The following table gives mean nearest-neighbour distance and formation energy for 16 crystals that contain magnesium, as calculated by the unnamed code at the r2SCAN+D3(BJ)-ATM level. The mean atomic mass is not a calculated result. It follows from the chemical formula.

| crystal | mean nearest-neighbour distance (Å) | mean atomic mass (u) | formation energy (eV/atom) |
|---|---|---|---|
| MgIn2SnO6 (P-6m2) | 2.0216 | 46.86 | −1.917 |
| MgSnO2 (P4/nmm) | 2.0447 | 43.75 | −1.965 |
| Mg2SiGeP4 (I-4) | 2.3268 | 34.15 | −0.462 |
| MgSiO3 (Ibam) | 1.6792 | 20.08 | −3.016 |
| Mg3ZnSiSnO8 (R3m) | 1.8647 | 29.51 | −2.544 |
| MgGeSb2 (I-42d) | 2.6846 | 85.11 | −0.116 |
| Li2MgZrO4 (I-4m2) | 2.0916 | 24.18 | −2.989 |
| Mg2SeS (P-4m2) | 2.4817 | 39.91 | −1.577 |
| MgZn2O3 (P3m1) | 1.9631 | 33.84 | −2.045 |
| CaMg2ZnCd2O6 (Cm) | 2.0178 | 39.57 | −2.112 |
| Mg2Cd2HgTe5 (C2) | 2.7949 | 111.20 | −0.660 |
| MgGeBi2 (I-42d) | 2.7728 | 128.72 | 0.061 |
| Mg2Cd2HgTe2Se3 (P1) | 2.6343 | 96.61 | −0.800 |
| MgTiO3 (P4mm) | 1.8725 | 24.03 | −3.006 |
| Mg2Zn2CdS5 (Imm2) | 2.3960 | 45.21 | −1.254 |
| Mg2Cd2HgSe5 (C2) | 2.5872 | 86.89 | −0.926 |

Formation energy and mean nearest-neighbour distance tend to rise together across the table. The tendency does not hold for Mg2SiGeP4 compared with Mg2Cd2HgSe5. Although Mg2SiGeP4 has the higher formation energy (−0.462 eV/atom, against −0.926 eV/atom for Mg2Cd2HgSe5), its mean nearest-neighbour distance of 2.3268 Å is smaller than the 2.5872 Å of Mg2Cd2HgSe5. The tendency also fails for MgZn2O3 relative to Li2MgZrO4. With formation energy values of −2.045 eV/atom and −2.989 eV/atom, MgZn2O3 has the higher formation energy, whereas its mean nearest-neighbour distance of 1.9631 Å is smaller than the value of 2.0916 Å for Li2MgZrO4. Formation energy ranges from −3.016 eV/atom for MgSiO3 to 0.061 eV/atom for MgGeBi2. Mean formation energy: −0.172 eV/atom for the 3 crystals that contain germanium, −1.909 eV/atom for the rest.